### Calculated longitudinal speed of sound, density and elastic constant C33 of crystals of space group P-3m1 that contain nitrogen

In this exercise we work with 15 crystals of space group P-3m1 that contain nitrogen, whose longitudinal speed of sound, density and elastic constant C33 were computed at the PBEsol level in the unnamed code.

| crystal | longitudinal speed of sound (km/s) | density (g/cm³) | C33 (GPa) |
|---|---|---|---|
| CaMg2N2 | 8.4 | 2.98 | 173.10 |
| Sc5GaN6 | 9.1 | 4.83 | 436.21 |
| Sc5InN6 | 8.8 | 5.15 | 412.94 |
| ZrSi2N3 | 9.1 | 5.67 | 461.96 |
| Al2InN3 | 8.5 | 6.01 | 531.04 |
| Nb4Al2CN | 6.9 | 6.66 | 301.54 |
| Zr2SiN3 | 7.8 | 6.71 | 433.99 |
| Ti2RuC2N | 8.4 | 6.75 | 442.84 |
| ZrVN2 | 8.4 | 6.87 | 586.01 |
| Ti3Mo3C2N4 | 8.6 | 7.11 | 681.47 |
| Zr3Mo3C2N4 | 7.2 | 7.82 | 614.86 |
| HfTi2C2N | 8.0 | 8.25 | 522.83 |
| Zr2TaC2N | 7.5 | 9.43 | 493.11 |
| ZrHf2C2N | 6.8 | 11.07 | 488.40 |
| VWN2 | 7.7 | 11.86 | 867.26 |

For Nb4Al2CN the density is 6.66 g/cm³, for Ti2RuC2N it is 6.75 g/cm³, nearly equal. Their longitudinal speed of sound, however, is 6.9 km/s and 8.4 km/s respectively. If the rows are compared pairwise, the one with the higher density usually has the lower longitudinal speed of sound. Compare HfTi2C2N with Nb4Al2CN. With 8.25 g/cm³ against 6.66 g/cm³, HfTi2C2N has the higher density, and still its longitudinal speed of sound is higher: 8.0 km/s against 6.9 km/s. Another exception appears with ZrSi2N3 and CaMg2N2: ZrSi2N3 has the higher density (5.67 g/cm³ against 2.98 g/cm³), yet its longitudinal speed of sound is higher than that of CaMg2N2 (9.1 km/s against 8.4 km/s). Splitting the table helps. For the 7 crystals that contain carbon, the mean longitudinal speed of sound is 7.6 km/s, and for the remaining ones it is 8.5 km/s.